Listed below are the Debye temperature and elastic constant C44 of 9 crystals with the cubic perovskite structure, as calculated with PET-OMat-S in UPET.

| crystal | elastic Debye temperature (K) | C44 (GPa) |
|---|---|---|
| BaTiO3 | 587 | 118 |
| CsBaI3 | 85 | 1 |
| SrTiO3 | 666 | 108 |
| KMnF3 | 394 | 23 |
| SrHfO3 | 498 | 81 |
| SrAuH3 | 253 | 22 |
| SrZrO3 | 562 | 74 |
| KPdF3 | 301 | 14 |
| CaTiO3 | 747 | 93 |

The highest elastic constant C44 in the table belongs to BaTiO3, at 118 GPa, and the lowest to CsBaI3, at 1 GPa. On the whole, elastic constant C44 follows Debye temperature: where the Debye temperature is higher, the elastic constant C44 tends to be higher. Against this tendency, CaTiO3 has a higher Debye temperature than BaTiO3 (747 K against 587 K) but a lower elastic constant C44 (93 GPa against 118 GPa). Along CaTiO3 93 GPa, SrTiO3 108 GPa, BaTiO3 118 GPa, where one element moves down its group of the periodic table, the elastic constant C44 goes up at every step.